# Point defects in crystals that contain oxygen: calculated defect formation energy and maximum shift of a host atom

Covered here: 13 point defects in crystals that contain oxygen, each with its defect formation energy and maximum shift of a host atom as calculated by PET-OMat-S+D3(BJ) in UPET 0.3.1.

```
crystal     crystal structure                                                                     defect  defect formation energy (eV)  max. shift of a host atom (Å)
BSbO4                     I-4                                                B vacancy, cell of 23 atoms                          10.3                          0.666
Ba3ZrSn2O9              P-3m1                                 Ba vacancy (site 2 of 2), cell of 44 atoms                           9.0                          0.139
Ba2ZrTiO6               Fm-3m                                               Ba vacancy, cell of 39 atoms                           8.6                          0.065
AlGa2InO6                  R3                                          Ga interstitial, cell of 41 atoms                           5.9                          1.384
ZnO                  wurtzite                                           O interstitial, cell of 37 atoms                           4.7                          0.692
NaNbO3                    R-3                                               Na vacancy, cell of 39 atoms                           4.1                          0.134
ZrHf3O8                 P-4m2                                          Zr interstitial, cell of 49 atoms                           3.5                          0.231
ZrO2                 P4_2/nmc                                          Zr interstitial, cell of 25 atoms                           3.2                          0.187
Mg4ZrHfO8                C2/m                          Hf-on-Mg antisite (4-fold site), cell of 28 atoms                           1.9                          0.200
MgO                 rock salt                                                O vacancy, cell of 31 atoms                           1.5                          0.008
MgZn3O4                  P3m1  Mg interstitial, −2% biaxial strain in the (0001) plane, cell of 33 atoms                           1.3                          1.647
Na2SeO4                  Fddd                                          Na interstitial, cell of 29 atoms                          −0.2                          0.490
Li3AlGa2O6               C2/m                                        Al-on-Ga antisite, cell of 36 atoms                          −3.0                          0.068
```

In this set, knowing the maximum shift of a host atom of a crystal says little about its defect formation energy. Mean maximum shift of a host atom: 0.164 Å for the 5 crystals that contain zirconium, 0.636 Å for the others. Energies refer to neutral defects and to atoms exchanged with the pure elements.